We calculated the elastic constant C12, transverse speed of sound and elastic constant C44 of 12 crystals of space group P6_3/mcm with PET-OMat-S in UPET. The table gives the values.

| crystal | C12 (GPa) | transverse speed of sound (km/s) | C44 (GPa) |
|---|---|---|---|
| La5Sn3 | 33 | 1.88 | 23 |
| La5Pb3Br | 35 | 1.80 | 25 |
| Lu5Sn3 | 46 | 2.24 | 46 |
| Mn5Sn3 | 48 | 1.98 | 23 |
| Th5Sn3 | 74 | 1.77 | 31 |
| Zr5AuSn3 | 77 | 2.62 | 51 |
| Nb5P6 | 79 | 3.09 | 77 |
| Zr5Sn3 | 98 | 2.56 | 43 |
| Mn5Ga3 | 100 | 2.39 | 39 |
| Nb5C6 | 121 | 4.32 | 117 |
| Hf3Ga3Mo2 | 134 | 2.53 | 70 |
| W5Ge3 | 198 | 1.98 | 48 |

On the whole, the transverse speed of sound was higher where the elastic constant C44 was higher, although the tendency was not strict. Comparing Th5Sn3 with Mn5Sn3 went against the tendency: the elastic constant C44 of Th5Sn3 was higher (31 GPa against 23 GPa), yet its transverse speed of sound was lower (1.77 km/s against 1.98 km/s).